This table gathers product of resistivity and mean free path and Drude plasma energy for 9 crystals with the fcc structure. All of them came from r2SCAN calculations run in VASP. The structures used here had first been relaxed with PBEsol.

```
crystal  resistivity × mean free path (×10⁻¹⁶ Ω m²)  Drude plasma energy (eV)
Ru                                             3.46                     10.91
Ir                                             3.70                     10.88
Rh                                             3.21                     10.45
Au                                             8.38                      9.25
Pt                                             3.54                      9.04
Co                                             5.62                      8.11
Pd                                             4.33                      7.51
Li                                             9.36                      6.98
Ca                                            12.35                      4.58
```

Crystals with a larger product of resistivity and mean free path mostly had a lower Drude plasma energy. Not every pair followed this tendency. Au had the larger product of resistivity and mean free path (8.38 ×10⁻¹⁶ Ω m² against 4.33 ×10⁻¹⁶ Ω m² for Pd), yet its Drude plasma energy was higher: 9.25 eV against 7.51 eV. The highest Drude plasma energy belonged to Ru (10.91 eV), the lowest to Ca (4.58 eV).